Distance to the site's neighbours, change in volume per atom and substitution energy for a set of bismuth-doped crystals

This table contains 9 bismuth-doped crystals and their distance to the site's neighbours, change in volume per atom and substitution energy, each calculated with rev-vdW-DF2 in CP2K.

```
crystal    crystal structure                                                                defect  mean distance to neighbours (Å)  change in volume (%)  substitution energy (eV)
ScInTe3               Cmc2_1                                            Bi-doped, cell of 30 atoms                           3.0384                  −0.2                     1.600
SnSb2Te4                R-3m                                            Bi-doped, cell of 28 atoms                           3.2093                   0.5                     0.627
PtTeS                  P-3m1                                            Bi-doped, cell of 24 atoms                           2.8116                   0.8                     0.219
HfSnTe2S2               P3m1  Bi-doped, −0.5% biaxial strain in the (0001) plane, cell of 24 atoms                           2.9251                   1.0                     0.298
TiSn2Se5S                 Cm                                            Bi-doped, cell of 27 atoms                           2.8694                   1.6                     0.321
TaWSe2S2               P-6m2                                            Bi-doped, cell of 24 atoms                           2.9693                   1.8                     2.282
ZrCo2Si2              I4/mmm                                            Bi-doped, cell of 25 atoms                           3.0154                   3.1                     4.937
TaMoSe4                P-6m2                                            Bi-doped, cell of 24 atoms                           2.8260                   4.3                     4.286
TiS2               CdI2 type                                            Bi-doped, cell of 27 atoms                           2.7004                   4.6                     5.141
```

Where the substitution energy is higher, the change in volume per atom is usually larger as well. Bi-doped ScInTe3 and Bi-doped HfSnTe2S2 run against this tendency: Bi-doped ScInTe3 has the higher substitution energy (1.600 eV against 0.298 eV), yet its change in volume per atom is smaller (−0.2 % against 1.0 %). Bi-doped TiS2 shows the highest substitution energy, 5.141 eV, while Bi-doped PtTeS shows the lowest substitution energy, 0.219 eV. Only neutral defects are treated, and atoms removed or added are taken from or given to the pure elements.